Change in volume per atom, distance to the site's neighbours and substitution energy computed for point defects in crystals that contain zinc

Values of change in volume per atom, distance to the site's neighbours and substitution energy for 10 point defects in crystals that contain zinc follow. They were calculated with SevenNet-0 in SevenNet.

| crystal | crystal structure | defect | change in volume (%) | mean distance to neighbours (Å) | substitution energy (eV) |
|---|---|---|---|---|---|
| ZnHgTeSe | Pmm2 | Br-doped, cell of 32 atoms | 0.2 | 2.9647 | −0.7 |
| Mg3ZnHg2S6 | P3m1 | Li-doped, cell of 36 atoms | −1.4 | 2.4147 | −1.6 |
| MgZnO2 | P-4m2 | N-doped, cell of 32 atoms | 0.4 | 2.0076 | 4.8 |
| ZnSe | wurtzite | B-doped, cell of 36 atoms | −2.4 | 2.1368 | 2.4 |
| Cu2ZnSnSe4 | I-4 | Sc-doped, cell of 40 atoms | −0.2 | 2.5914 | −2.4 |
| MgZn4Te5 | R3m | Br-doped, cell of 30 atoms | 0.2 | 2.8681 | −0.4 |
| ZnAg2I4 | Pmn2_1 | Fe-doped, cell of 28 atoms | −0.7 | 2.6171 | 1.4 |
| Mg3ZnO4 | R-3m | F-doped, cell of 32 atoms | 2.0 | 2.2756 | 1.1 |
| ZnCdO2 | P3m1 | P-doped, cell of 32 atoms | 3.4 | 2.3147 | 3.4 |
| ZnS | P6_3mc | Re-doped, cell of 48 atoms | 0.2 | 2.3055 | 3.5 |

On the whole, the distance to the site's neighbours is smaller where the substitution energy is higher. Compared with Sc-doped Cu2ZnSnSe4, Br-doped ZnHgTeSe has the higher substitution energy (−0.7 eV against −2.4 eV), yet its distance to the site's neighbours of 2.9647 Å is larger than the 2.5914 Å of Sc-doped Cu2ZnSnSe4. At 4.8 eV, the substitution energy of N-doped MgZnO2 is the highest substitution energy in the table. At −2.4 eV, that of Sc-doped Cu2ZnSnSe4 is the lowest substitution energy. The energies given are for neutral defects, taking the pure elements as the source and sink of atoms.